Using VASP and PBEsol, the formation energy, density and mean nearest-neighbour distance were calculated for 17 crystals that contain silicon. The results are tabulated below. The mean atomic mass given in the table is derived from the composition alone.

| crystal | structure | formation energy (eV/atom) | density (g/cm³) | mean nearest-neighbour distance (Å) | mean atomic mass (u) |
|---|---|---|---|---|---|
| CuAgHgSiTe4 | I-4 | −0.0756 | 6.5 | 2.60 | 114 |
| HfTiMoSi6 | P2 | −0.6096 | 6.4 | 2.55 | 55 |
| CoNi2IrSi8 | R-3m | −0.5219 | 6.1 | 2.32 | 49 |
| Si3Sn4Pb | Cm | 0.2016 | 5.4 | 2.63 | 96 |
| VSi3 | Pm-3n | −0.0589 | 4.3 | 2.43 | 34 |
| ZrW3Si4 | Cmc2_1 | −0.2318 | 10.6 | 2.51 | 94 |
| VNi2Si | Pmc2_1 | −0.3253 | 7.1 | 2.32 | 49 |
| Si3Pb3N8 | P-6 | 0.0185 | 7.1 | 1.85 | 58 |
| CoNi2Pt2Si4 | P3m1 | −0.3821 | 9.1 | 2.28 | 75 |
| Si3GeSn2 | P3m1 | 0.1190 | 4.4 | 2.48 | 66 |
| Si5Ge4Sn3 | P3m1 | 0.1063 | 4.5 | 2.46 | 66 |
| PdPt3Ir2Si3 | Amm2 | −0.5201 | 15.1 | 2.37 | 129 |
| CoNi3SiGe3 | Pm | −0.4257 | 7.9 | 2.30 | 60 |
| NiPt3Si8 | Pm-3m | −0.4751 | 7.9 | 2.40 | 72 |
| BSi2As | I-42d | −0.0610 | 3.6 | 2.11 | 35 |
| TaWSi3Ge | Amm2 | −0.3774 | 10.1 | 2.65 | 87 |
| HfTaSi | Pnma | −0.7414 | 12.5 | 2.63 | 129 |

The density is highest for PdPt3Ir2Si3 and lowest for BSi2As, with values of 15.1 g/cm³ and 3.6 g/cm³ respectively. In general, the density rises with the mean atomic mass, though not in every case.

One departure concerns Si3Sn4Pb and CoNi3SiGe3. The mean atomic mass is 96 u for Si3Sn4Pb and 60 u for CoNi3SiGe3, while the density is 5.4 g/cm³ and 7.9 g/cm³ respectively, so the density of Si3Sn4Pb is lower despite the higher mean atomic mass. Density is mean atomic mass over volume per atom. For Si3Sn4Pb, the volume per atom of 29.4 Å³ exceeds the 12.7 Å³ of CoNi3SiGe3 by enough to make Si3Sn4Pb the less dense of the two, even though its atoms are heavier. A further exception is Si3GeSn2 compared with VNi2Si: the mean atomic mass of Si3GeSn2 is higher (66 u against 49 u), yet its density is lower (4.4 g/cm³ against 7.1 g/cm³). That Si3GeSn2 is less dense than VNi2Si while having heavier atoms is explained by the room those atoms take up. The volume per atom is 25.0 Å³ for Si3GeSn2 and 11.5 Å³ for VNi2Si, and density is the ratio of mean atomic mass to volume per atom. For the 3 entries that contain platinum, the density averages 10.7 g/cm³. The corresponding mean for the other entries is 6.9 g/cm³.